Crystals of space group P2_1/m that contain oxygen: density, formation energy and volume per atom

We calculated the density, formation energy and volume per atom of 13 crystals of space group P2_1/m that contain oxygen with MACE-MPA-0+D3(BJ). The calculations used MACE. The table gives the results. The column for mean atomic mass is derived from the formula rather than calculated.

| crystal | density (g/cm³) | mean atomic mass (u) | formation energy (eV/atom) | volume per atom (Å³) |
|---|---|---|---|---|
| ScHO2 | 3.6 | 19.5 | -2.81 | 9.09 |
| ZrTiO4 | 5.1 | 33.8 | -3.34 | 11.00 |
| LuAlO3 | 7.4 | 50.0 | -3.42 | 11.22 |
| HfGeO4 | 7.8 | 52.5 | -2.74 | 11.23 |
| ZrHfO4 | 8.2 | 55.6 | -3.66 | 11.31 |
| HfSnO4 | 8.7 | 60.2 | -2.78 | 11.47 |
| TaNbO5 | 5.9 | 50.6 | -2.85 | 14.25 |
| AuSO3 | 6.4 | 55.4 | -0.59 | 14.42 |
| CsPH2O4 | 3.2 | 28.7 | -2.06 | 14.68 |
| MgSnO2 | 4.7 | 43.8 | -2.00 | 15.60 |
| CdSnO2 | 6.5 | 65.8 | -1.28 | 16.83 |
| BaSO3 | 4.3 | 43.5 | -2.46 | 16.92 |
| CdBiBrO2 | 7.2 | 86.7 | -1.36 | 20.07 |

The largest volume per atom in the table belongs to CdBiBrO2 (20.07 Å³). The smallest volume per atom belongs to ScHO2 (9.09 Å³). Crystals with a larger volume per atom tend to have a higher formation energy. ZrHfO4 and ScHO2 go against this trend. The volume per atom of ZrHfO4 is larger (11.31 Å³ against 9.09 Å³). Yet its formation energy is lower: -3.66 eV/atom against -2.81 eV/atom. TaNbO5 and AuSO3 nearly match in volume per atom: 14.25 Å³ against 14.42 Å³. In formation energy they do not: -2.85 eV/atom against -0.59 eV/atom. The 3 crystals that contain hafnium have a mean volume per atom of 11.34 Å³. The others have a mean of 14.41 Å³.